## Computed work function and density of states near the Fermi level, films with (001) faces

The table lists the work function and density of states near the Fermi level of 8 films with (001) faces, calculated with rVV10 in VASP. The structures had been relaxed beforehand with a different method, PBEsol.

| crystal | crystal structure | film | work function (eV) | DOS within 0.2 eV of the Fermi level (states/eV per atom) |
|---|---|---|---|---|
| ZrC(001) | rock salt | 18.7 Å | 4.25 | 0.119 |
| Ag(001) | fcc | 12.2 Å | 4.55 | 0.270 |
| W2MoSi6(001) | Fmmm | 20.4 Å | 4.46 | 0.325 |
| GaAu(001) | Pnma | 12.7 Å | 4.50 | 0.346 |
| FeGe(001) | P2_13 | 9.2 Å | 4.57 | 0.992 |
| Co(001) | – | 10 Å, Co at the surface | 4.94 | 1.116 |
| MoSi2(001) | I4/mmm | 3.9 Å | 4.49 | 1.264 |
| Pd(001) | fcc | 15.5 Å | 5.40 | 2.151 |

The highest density of states near the Fermi level belongs to Pd(001), at 2.151 states/eV per atom, and the lowest density of states near the Fermi level to ZrC(001), at 0.119 states/eV per atom. Crystals with a higher density of states near the Fermi level mostly have a larger work function. MoSi2(001) and Ag(001) go against it. Although the density of states near the Fermi level of MoSi2(001) (1.264 states/eV per atom) is higher than that of Ag(001) (0.270 states/eV per atom), its work function (4.49 eV) is smaller than the 4.55 eV of Ag(001).